## Crystals that contain zirconium, calculated density of states near the Fermi level, formation energy and density

The 12 crystals that contain zirconium in the table come with their density of states near the Fermi level, formation energy and density. These are LDA results from VASP.

| crystal | structure | DOS within 0.2 eV of the Fermi level (states/eV per atom) | formation energy (eV/atom) | density (g/cm³) |
|---|---|---|---|---|
| Zr2Al3In3 | P-4m2 | 0.50 | -0.33 | 6.7 |
| Zr2NiRuSi2 | R-3m | 0.39 | -0.39 | 6.5 |
| ZrVSiGe | Pmm2 | 0.55 | -0.45 | 6.4 |
| ZrInNi2 | P6_3/mmc | 0.66 | -0.47 | 8.8 |
| BaZrGe2 | Pmn2_1 | 0.61 | -0.61 | 6.7 |
| Zr2TiWSi4 | Pm | 0.52 | -0.69 | 7.1 |
| Zr2Ru3MoSi3 | Amm2 | 0.56 | -0.78 | 8.3 |
| Zr2Hf2C3N | R3m | 0.16 | -1.32 | 10.1 |
| ZrHfTaN3 | P3m1 | 0.33 | -1.92 | 12.4 |
| ZrRuPb2O6 | Pmm2 | 0.43 | -2.03 | 9.0 |
| ZrHf2TiN4 | Cm | 0.36 | -2.18 | 10.6 |
| Ba2ZrTaO6 | Fm-3m | 0.18 | -3.54 | 7.7 |

Where the formation energy is higher, the density is usually lower. Compare Zr2Hf2C3N (formation energy -1.32 eV/atom, density 10.1 g/cm³) with Ba2ZrTaO6 (formation energy -3.54 eV/atom, density 7.7 g/cm³). Here the crystal with the higher formation energy has the higher density. The tendency also fails for Zr2Al3In3 and ZrVSiGe. Zr2Al3In3 has a higher formation energy than ZrVSiGe (-0.33 eV/atom vs. -0.45 eV/atom). Its density, however, is higher than that of ZrVSiGe (6.7 g/cm³ vs. 6.4 g/cm³).